Calculated net spin moment per atom and density of states near the Fermi level of crystals of space group P-3m1 that contain copper

Calculations with PBEsol, performed in GPAW, provide the net spin moment per atom and density of states near the Fermi level of the 7 crystals of space group P-3m1 that contain copper shown below. No calculation is involved in the mean atomic mass, which is obtained from the formula of each crystal.

| crystal | mean atomic mass (u) | net moment per atom (μB) | DOS within 0.2 eV of the Fermi level (states/eV per atom) |
|---|---|---|---|
| NiCu | 61.12 | 0.2 | 1.131 |
| CoCuPd | 76.30 | 0.6 | 0.931 |
| Co3Cu | 60.09 | 1.2 | 0.758 |
| Co2Cu | 60.47 | 1.1 | 0.733 |
| Co3Cu2 | 60.78 | 0.9 | 0.687 |
| CoCu | 61.24 | 0.8 | 0.563 |
| CoCu5 | 62.78 | 0.3 | 0.524 |

Among these crystals, Co3Cu shows the largest net spin moment per atom (1.2 μB), while NiCu shows the smallest (0.2 μB). Crystals with a larger net spin moment per atom generally have a lower mean atomic mass. Against this tendency, the mean atomic mass of CoCuPd is higher than that of NiCu, 76.30 u as opposed to 61.12 u, even though CoCuPd has the larger net spin moment per atom of the two (0.6 μB as opposed to 0.2 μB).